We calculated the density, formation energy and mean nearest-neighbour distance of 15 crystals that contain nitrogen with LDA in VASP, and the table collects the results. The mean atomic mass is not a result of the calculations. It follows from the formula. Calculations of this kind do not show whether all of these crystals can be made. Some of them exist only on paper.

| crystal | density (g/cm³) | mean atomic mass (u) | formation energy (eV/atom) | mean nearest-neighbour distance (Å) |
|---|---|---|---|---|
| B4AsN3 (P-6m2) | 3.021 | 20.0 | 0.0679 | 1.610 |
| B4PN3 (P3m1) | 3.443 | 14.5 | -0.8795 | 1.597 |
| Al5P2N3 (R-3m) | 3.681 | 23.9 | -0.7977 | 2.159 |
| Li5MoAsPN (Pmmm) | 3.733 | 27.8 | -0.5994 | 2.142 |
| Si3Ge3N8 (P-6) | 4.394 | 29.6 | -0.9185 | 1.757 |
| Nb3Ga3N8 (P-6) | 5.059 | 42.9 | -0.8104 | 1.875 |
| Sc2AlGa3N6 (C2/m) | 5.894 | 34.2 | -1.1843 | 2.075 |
| ZnSnN2 (Pna2_1) | 6.743 | 53.0 | -0.2490 | 2.024 |
| MgHfN2 (P3m1) | 7.993 | 57.7 | -1.7214 | 2.053 |
| Nb6CN2 (P-31m) | 8.236 | 66.4 | -0.9439 | 2.155 |
| Nb4WCN4 (P3m1) | 9.739 | 62.4 | -1.0890 | 2.187 |
| TaNb4N5 (R-3m) | 9.989 | 62.3 | -1.3993 | 2.172 |
| HfNb2CN2 (I4/mmm) | 10.336 | 67.4 | -1.3464 | 2.198 |
| Hf3Ti2MoN6 (P-62m) | 11.019 | 67.6 | -1.8698 | 2.153 |
| TaNbCN (Pmm2) | 11.424 | 75.0 | -0.8883 | 2.223 |

The highest formation energy belongs to B4AsN3, at 0.0679 eV/atom. The lowest belongs to Hf3Ti2MoN6, at -1.8698 eV/atom. The density and the formation energy tend to move in opposite directions: a higher density usually means a lower formation energy. TaNbCN and MgHfN2 go against this tendency: TaNbCN has the higher density (11.424 g/cm³ against 7.993 g/cm³), yet its formation energy, -0.8883 eV/atom, is higher than that of MgHfN2, -1.7214 eV/atom. A second case of this kind involves ZnSnN2 and B4PN3. Here ZnSnN2 has the higher density (6.743 g/cm³ versus 3.443 g/cm³), and still the formation energy of ZnSnN2, -0.2490 eV/atom, is higher than that of B4PN3, -0.8795 eV/atom. Averaged over the 3 crystals that contain hafnium, the formation energy is -1.6459 eV/atom. For the remaining crystals the mean is -0.8076 eV/atom.